The bulk modulus, entropy at 298 K, linear thermal expansion coefficient at 300 K and Drude plasma energy given here for 6 crystals with the fcc structure are calculated values, obtained with PBE in VASP.

| crystal | bulk modulus (GPa) | entropy at 298 K (J/(K·mol of atoms)) | linear thermal expansion at 300 K (×10⁻⁶/K) | Drude plasma energy (eV) |
|---|---|---|---|---|
| Ca | 18 | 43 | 20.93 | 4.2 |
| Zr | 90 | 44 | 8.00 | 6.6 |
| Pt | 250 | 43 | 9.56 | 8.5 |
| Rh | 259 | 33 | 8.83 | 9.9 |
| Ir | 351 | 37 | 6.81 | 10.4 |
| Al | 78 | 27 | 20.50 | 12.5 |

A higher bulk modulus is in general accompanied by a smaller linear thermal expansion coefficient at 300 K. An exception is formed by Pt and Zr: Pt has the higher bulk modulus (250 GPa against 90 GPa), yet its linear thermal expansion coefficient at 300 K is larger (9.56 ×10⁻⁶/K against 8.00 ×10⁻⁶/K).